### Crystals of space group Cmcm that contain antimony: band gap, formation energy, density and mean nearest-neighbour distance

The band gap, formation energy, density and mean nearest-neighbour distance of 8 crystals of space group Cmcm that contain antimony were calculated with PBEsol in GPAW 26.7.0 and are tabulated below.

| crystal | band gap (eV) | formation energy (eV/atom) | density (g/cm³) | mean nearest-neighbour distance (Å) |
|---|---|---|---|---|
| PbSbClO2 | 1.792 | -1.35 | 7.19 | 2.38 |
| SnSbClO2 | 1.391 | -1.30 | 5.85 | 2.38 |
| TaSbO5 | 0.977 | -1.89 | 4.99 | 1.89 |
| Li9Sb2As | 0.456 | -0.65 | 2.89 | 2.61 |
| GaSb | 0.000 | -0.02 | 6.98 | 2.84 |
| InSb | 0.000 | -0.02 | 7.34 | 2.98 |
| Al3Sb2As | 0.000 | -0.08 | 5.18 | 2.69 |
| Sr4BiSb | 0.000 | -0.84 | 5.09 | 3.37 |

The mean nearest-neighbour distance broadly runs against the band gap: crystals whose band gap is larger mostly have a smaller mean nearest-neighbour distance. The tendency does not hold for PbSbClO2 and TaSbO5: the band gap of PbSbClO2 is larger (1.792 eV against 0.977 eV), while its mean nearest-neighbour distance is larger (2.38 Å against 1.89 Å). The band gap averages 1.387 eV among the 3 crystals that contain oxygen and 0.091 eV among the rest.

PBEsol usually gives band gaps smaller than those measured.